**Table of formation energy and maximum zone-centre phonon frequency without LO shift for crystals of three elements**

The values in the table are computed ones: the formation energy and maximum zone-centre phonon frequency without LO shift of 16 crystals of three elements, from LDA runs in GPAW. Unlike the other columns, the mean atomic mass needs no calculation. It follows from the formula.

| crystal | formation energy (eV/atom) | max. phonon at Γ, no LO shift (cm⁻¹) | mean atomic mass (u) |
|---|---|---|---|
| ZrZnAg2 (Heusler) | -0.1469 | 190 | 93 |
| In3As2P (C2) | -0.2149 | 324 | 88 |
| WMoTe4 (P-6m2) | -0.2164 | 295 | 132 |
| VSiGe (I4mm) | -0.3306 | 342 | 51 |
| GaAlAs2 (P-4m2) | -0.3889 | 374 | 62 |
| GaBS2 (P-6m2) | -0.4431 | 975 | 36 |
| Na2Cd3Te4 (P-43m) | -0.4866 | 236 | 99 |
| CdPbSe2 (R-3m) | -0.4874 | 157 | 119 |
| NaAuS (P6_3/mmc) | -0.5885 | 180 | 84 |
| HfPt2Sn (Heusler) | -0.7555 | 143 | 172 |
| HfPdSn (half-Heusler) | -0.7980 | 198 | 135 |
| LuNiSb (half-Heusler) | -0.9477 | 203 | 118 |
| Cs2ICl (R-3m) | -1.9851 | 114 | 107 |
| YAlO3 (P3m1) | -3.3750 | 740 | 33 |
| SrTiO3 (cubic perovskite) | -3.5362 | 555 | 37 |
| NaYF4 (R-3m) | -3.8912 | 469 | 31 |

The maximum zone-centre phonon frequency without LO shift spans the range from 114 cm⁻¹ for Cs2ICl to 975 cm⁻¹ for GaBS2. There is a tendency in the table: a higher mean atomic mass mostly comes with a lower maximum zone-centre phonon frequency without LO shift. An example that breaks the trend is WMoTe4, which has a higher mean atomic mass than NaAuS (132 u and 84 u) but a maximum zone-centre phonon frequency without LO shift that is higher (295 cm⁻¹ and 180 cm⁻¹).